## Elastic constant C44, formation energy and shear modulus across a set of crystals of space group R3m

This table covers 16 crystals of space group R3m. For each crystal it gives elastic constant C44, formation energy and shear modulus. The values come from PET-OMat-S+D3(BJ) calculations run in UPET 0.3.1.

```
crystal,C44 (GPa),formation energy (eV/atom),shear modulus (GPa)
HfSiC2,12,-0.029,46.1
AlIn3Sb3As,18,-0.066,21.8
Hg2TeSe,11,-0.109,13.3
MnBiSbTe4,23,-0.173,19.0
SnSb2Te2Se2,26,-0.254,15.6
Cd2AsBr,4,-0.332,8.4
Al4GaAs5,35,-0.386,40.0
MgZnCd3Te5,10,-0.439,12.3
Cd4Te2SeS,11,-0.454,13.4
ZnCdSe2,17,-0.579,19.3
Mg2AsI,5,-0.647,9.4
Mg2AsBr,8,-0.758,10.0
Mg2PBr,8,-0.801,10.7
Mg2AsCl,11,-0.867,8.9
Zr2Pt2SiGe,58,-1.008,63.1
YSc4Al2N7,138,-1.799,138.1
```

Crystals with a higher shear modulus mostly have a higher elastic constant C44 as well. HfSiC2 and SnSb2Te2Se2 are an example of an exception. Although the shear modulus of HfSiC2 is higher, at 46.1 GPa against 15.6 GPa, its elastic constant C44 is lower, at 12 GPa against 26 GPa.

The 3 crystals that contain aluminium have a mean elastic constant C44 of 64 GPa. The other crystals have a mean elastic constant C44 of 16 GPa. The highest elastic constant C44 in the table is that of YSc4Al2N7, 138 GPa. The lowest is that of Cd2AsBr, 4 GPa. The series Mg2AsCl 11 GPa, Mg2AsBr 8 GPa, Mg2AsI 5 GPa replaces one element by the next one down its group. Each step lowers the elastic constant C44.